Calculated surface energy and mean nearest-neighbour distance of films with (11-20) faces

The table lists the surface energy and mean nearest-neighbour distance of 14 films with (11-20) faces. All values were calculated with SevenNet-l3i5+D3(BJ) in SevenNet.

| crystal | crystal structure | film | surface energy (J/m²) | mean nearest-neighbour distance (Å) |
|---|---|---|---|---|
| ZnCd2Te3(11-20) | P3m1 | 4.6 Å | 0.31 | 2.686 |
| In3SbAs2(11-20) | P3m1 | 4.4 Å | 0.49 | 2.689 |
| Zn3CdO4(11-20) | P3m1 | 6.7 Å | 0.98 | 1.958 |
| InCuO2(11-20) | P6_3/mmc | 5.0 Å | 1.05 | 1.899 |
| LaYO3(11-20) | P3m1 | 3.8 Å | 1.14 | 2.187 |
| ScInCdO4(11-20) | R3m | 8.5 Å | 1.18 | 2.097 |
| AlInCdO4(11-20) | R3m | 5.0 Å | 1.22 | 1.957 |
| ScZnInO4(11-20) | R3m | 8.6 Å | 1.26 | 2.004 |
| Li2TaNbO6(11-20) | R-3 | 7.7 Å | 1.35 | 1.939 |
| MgGeN2(11-20) | P3m1 | 6.4 Å | 1.47 | 1.864 |
| MgSiO3(11-20) | R3c | 4.8 Å | 1.50 | 1.785 |
| GdY2N3(11-20) | P-3m1 | 3.4 Å | 1.63 | 2.173 |
| AlGa2N3(11-20) | P3m1 | 9.5 Å | 2.28 | 1.884 |
| WN2(11-20) | P-6m2 | 5.8 Å | 2.88 | 1.578 |

The highest surface energy belongs to WN2(11-20). The lowest surface energy belongs to ZnCd2Te3(11-20). Crystals with a larger mean nearest-neighbour distance mostly have a lower surface energy. GdY2N3(11-20) and InCuO2(11-20) form an exception. GdY2N3(11-20) has the larger mean nearest-neighbour distance of the two, with 2.173 Å against 1.899 Å. Its surface energy, however, is higher, with 1.63 J/m² against 1.05 J/m². Compare InCuO2(11-20) with AlGa2N3(11-20). Their mean nearest-neighbour distance is close, at 1.899 Å and 1.884 Å. Their surface energy is clearly different, at 1.05 J/m² and 2.28 J/m². The 4 crystals that contain nitrogen have a mean surface energy of 2.06 J/m². The remaining crystals have a mean of 1.05 J/m².